Ionisation energy and minimum direct gap across a set of sheets that contain hafnium

Calculated with optB86b-vdW in VASP, the ionisation energy and minimum direct gap of 6 sheets that contain hafnium are collected in the table below. The crystal structures had been relaxed with PBE+D3(BJ) before these calculations.

```
crystal                    form  ionisation energy (eV)  minimum direct gap (eV)
Hf2TiS6            single layer                    6.26                    0.549
ZrHfSe2S2          single layer                    5.87                    0.554
HfSe2      parallel, Se over Se                    6.26                    0.913
ZrHfS4             single layer                    6.49                    1.112
Zr2HfS6            single layer                    6.50                    1.228
HfS2                   2 layers                    6.45                    1.994
```

- Of all entries, Zr2HfS6 shows the highest ionisation energy and ZrHfSe2S2 the lowest, with 6.50 eV and 5.87 eV respectively.
- The ionisation energy and the minimum direct gap tend to rise together: crystals with a higher ionisation energy mostly show a larger minimum direct gap.
- The tendency does not hold for Hf2TiS6 and ZrHfSe2S2. Of the two, Hf2TiS6 has the higher ionisation energy (6.26 eV against 5.87 eV), while its minimum direct gap is smaller: 0.549 eV against 0.554 eV.